Calculations with SevenNet-l3i5+D3(BJ) in SevenNet 0.13.0 yield the density and volume per atom of 7 crystals that contain chlorine, which the table collects. Mean atomic masses are given by the formula of each crystal and are not calculated results.

| crystal | structure | density (g/cm³) | mean atomic mass (u) | volume per atom (Å³) |
|---|---|---|---|---|
| Mg2BrCl3 | C2/m | 2.8 | 39.1 | 23.536 |
| Cs2NaLaBr2Cl4 | I4/mmm | 3.5 | 72.9 | 34.828 |
| GaTeCl | Pnnm | 4.4 | 77.6 | 29.038 |
| BaClF | P4/nmm | 4.5 | 63.9 | 23.567 |
| Cu5Cl4F | I4/mmm | 5.0 | 47.9 | 16.008 |
| AgBiSCl2 | Cmcm | 5.9 | 84.0 | 23.548 |
| Re3Se4Cl | P-1 | 8.8 | 113.7 | 21.581 |

No crystal here exceeds Re3Se4Cl in density, and none falls below Mg2BrCl3. As a tendency, the density is higher in those crystals whose mean atomic mass is higher. Cs2NaLaBr2Cl4 and Cu5Cl4F depart from this pattern. The mean atomic mass is higher for Cs2NaLaBr2Cl4 (72.9 u) than for Cu5Cl4F (47.9 u), yet the density of Cs2NaLaBr2Cl4, at 3.5 g/cm³, is lower than the 5.0 g/cm³ found for Cu5Cl4F. In Cs2NaLaBr2Cl4 the atoms weigh more on average than in Cu5Cl4F, yet Cs2NaLaBr2Cl4 is less dense. The reason is the larger volume per atom, 34.828 Å³ as against 16.008 Å³.